In this example, 10 crystals of space group C2/m are compared. Their minimum direct gap and density were calculated with PBEsol, using VASP. No calculation is needed for the mean atomic mass, since it follows from the formula of each crystal.

| crystal | minimum direct gap (eV) | density (g/cm³) | mean atomic mass (u) |
|---|---|---|---|
| NaLiAl2O4 | 5.539 | 3.462 | 18.5 |
| CaMgC2N4 | 4.187 | 2.398 | 18.1 |
| TiSiO4 | 2.744 | 3.877 | 23.3 |
| Al2InN3 | 2.614 | 5.920 | 35.1 |
| Y3Ga2N5 | 1.724 | 6.139 | 47.6 |
| MgAl4SnO8 | 1.588 | 4.261 | 27.1 |
| Cs2CuAuO2 | 1.227 | 5.633 | 93.1 |
| KHgS | 1.100 | 5.467 | 90.6 |
| ZrPtSn2S8 | 0.694 | 4.862 | 65.0 |
| CdPb5Se6 | 0.617 | 8.190 | 135.2 |

For CdPb5Se6, the density is highest in the table, at 8.190 g/cm³. For CaMgC2N4, it is lowest, at 2.398 g/cm³. In general, the density tends to be higher where the mean atomic mass is higher. This is a tendency, not a strict rule. An exception to this tendency is formed by Cs2CuAuO2 and Y3Ga2N5. The mean atomic mass of Cs2CuAuO2 is higher (93.1 u against 47.6 u), yet its density (5.633 g/cm³) is lower than that of Y3Ga2N5 (6.139 g/cm³). The lower density of Cs2CuAuO2 may seem surprising, since its atoms are heavier than those of Y3Ga2N5. The reason is that each atom occupies more space, 27.4 Å³ against 12.9 Å³. A further exception is found for KHgS and Al2InN3. The higher mean atomic mass is held by KHgS (90.6 u against 35.1 u), yet its density is lower: 5.467 g/cm³ compared with 5.920 g/cm³ for Al2InN3. Density is mean atomic mass divided by volume per atom. KHgS has the heavier atoms, but its volume per atom of 27.5 Å³ exceeds the 9.9 Å³ of Al2InN3, and this makes KHgS the less dense crystal.